### Table of crystals of three elements with minimum direct gaps

Below are 6 crystals of three elements. The columns give their minimum direct gaps. These values come from PBE calculations in FLEUR. The geometry of each crystal was first relaxed with PBEsol. The mean atomic mass is a property of the formula. The calculations do not produce it.

| crystal | mean atomic mass (u) | minimum direct gap (eV) |
|---|---|---|
| KAg2Cl3 (Immm) | 60.20 | 1.67 |
| Al5GaN6 (P3m1) | 24.06 | 3.48 |
| Mg2ZnO3 (I4/mmm) | 27.00 | 3.42 |
| Y3ClO4 (P4/mmm) | 45.77 | 2.15 |
| K2NaCl3 (P-3m1) | 34.59 | 5.16 |
| HfPbO3 (P4mm) | 86.74 | 2.67 |

The minimum direct gap mostly falls as the mean atomic mass grows. A few crystals may break this pattern. Compare K2NaCl3 with Al5GaN6. The mean atomic mass is higher for K2NaCl3, at 34.59 u against 24.06 u. The minimum direct gap of K2NaCl3, 5.16 eV, is nevertheless larger than that of Al5GaN6, 3.48 eV. The largest minimum direct gap belongs to K2NaCl3, with 5.16 eV. The smallest belongs to KAg2Cl3, with 1.67 eV.